## Fluorine vacancies: maximum atomic spin moment and maximum gap near the Fermi level

Here is a table of 17 fluorine vacancies with their maximum atomic spin moment and maximum gap near the Fermi level, all calculated with HSE06@PBE in GPAW. For the structures themselves, a relaxation with PBE was done first, and these calculations start from it.

\begin{tabular}{lrrrr}
\hline
crystal & crystal structure & defect & max. spin moment of an atom (μB) & max. gap near the Fermi level (eV) \\
\hline
NaSb3F10 & P6\_3 & F vacancy (site 2 of 4), cell of 27 atoms & 0.33 & 2.695 \\
LiPF6 & R-3 & F vacancy, +3\% biaxial strain in the (0001) plane, cell of 31 atoms & 0.30 & 4.282 \\
TlBiF4 & P2\_1 & F vacancy (site 2 of 4), cell of 23 atoms & 0.30 & 2.113 \\
MgZnF4 & Cmmm & F vacancy (next to 2 Mg and 1 Zn), −2\% biaxial strain in the (001) plane, cell of 23 atoms & 0.28 & 4.535 \\
CsTlSnF6 & P3m1 & F vacancy (1-fold site), cell of 26 atoms & 0.27 & 2.519 \\
CaAlF5 & C2/c & F vacancy (site 1 of 3), cell of 27 atoms & 0.15 & 6.278 \\
Ba2Zr2N3F3 & P-4m2 & F vacancy (4-fold site), cell of 29 atoms & 0.12 & 1.410 \\
Y2P3H6F3 & P321 & F vacancy, cell of 41 atoms & 0.10 & 2.024 \\
AlF3 & ReO3 type & F vacancy, cell of 31 atoms & 0.10 & 6.171 \\
LuF3 & P-3c1 & F vacancy (next to 9 F and 3 Lu), cell of 23 atoms & 0.08 & 7.280 \\
BeF2 & P3\_121 & F vacancy, cell of 26 atoms & 0.07 & 6.215 \\
KH3F4 & R-3c & F vacancy (next to 3 H), cell of 31 atoms & 0.06 & 6.372 \\
RbMgF3 & cubic perovskite & F vacancy, cell of 34 atoms & 0.04 & 6.612 \\
BaSrF4 & Pmn2\_1 & F vacancy (next to 3 Ba and 1 Sr), cell of 23 atoms & 0.04 & 6.572 \\
MgF2 & Imma & F vacancy (3-fold site), cell of 23 atoms & 0.03 & 6.415 \\
LiF & rock salt & F vacancy, cell of 31 atoms & 0.03 & 7.023 \\
BaF2 & fluorite & F vacancy, cell of 23 atoms & 0.02 & 6.660 \\
\hline
\end{tabular}

On the whole, the maximum atomic spin moment goes down as the maximum gap near the Fermi level goes up: where the maximum gap near the Fermi level is larger, the maximum atomic spin moment is usually smaller. The F vacancy in LuF3 goes against this. Its maximum gap near the Fermi level is larger than that of the F vacancy in MgF2 (7.280 eV against 6.415 eV), yet its maximum atomic spin moment is larger (0.08 μB against 0.03 μB).